**Calculated defect formation energy and density of states near the Fermi level of point defects in crystals that contain oxygen**

Below are the defect formation energy and density of states near the Fermi level of 13 point defects in crystals that contain oxygen. All values come from calculations with PBEsol in the unnamed code.

```
crystal     crystal structure                                               defect  defect formation energy (eV)  DOS within 0.4 eV of the Fermi level (states/eV per atom)
Sr3NbAl2O9              P-3m1                  Nb-on-Al antisite, cell of 45 atoms                         -3.34                                                        0.2
Hf6O                    P-31c                          O vacancy, cell of 41 atoms                          0.12                                                        0.7
IrO2                 I4_1/amd                     N interstitial, cell of 31 atoms                          1.79                                                        0.5
Ba2MoO4                I4/mmm                         Mo vacancy, cell of 34 atoms                          1.42                                                        0.3
ZrHfCO                    R3m                          C vacancy, cell of 27 atoms                          2.98                                                        0.4
LiMg6MnO8              P4/mmm  O vacancy (next to 2 Li and 4 Mg), cell of 31 atoms                          5.95                                                        0.1
Ba2NaTa3O9              P-3m1                    Ba interstitial, cell of 31 atoms                          9.47                                                        0.2
Cu6SnO8                 Fm-3m                     O interstitial, cell of 31 atoms                          0.69                                                        0.5
LaCu7O12                 Im-3    La-on-Cu antisite (6-fold site), cell of 40 atoms                         -4.27                                                        0.4
BaSrRu2O6                Amm2                     O interstitial, cell of 31 atoms                          1.13                                                        0.6
Zr4O                      R-3          Zr vacancy (14-fold site), cell of 29 atoms                          2.93                                                        0.8
NbVO4                    Imm2   O vacancy (next to 1 Nb and 2 V), cell of 23 atoms                          5.14                                                        0.3
Ti2NbWO8                   Cm                     F interstitial, cell of 37 atoms                         -1.55                                                        0.1
```

No clear link between the defect formation energy and the density of states near the Fermi level appears among these crystals. Among these crystals, the Ba interstitial in Ba2NaTa3O9 has the highest defect formation energy, at 9.47 eV, while the La-on-Cu antisite in LaCu7O12 has the lowest, at -4.27 eV.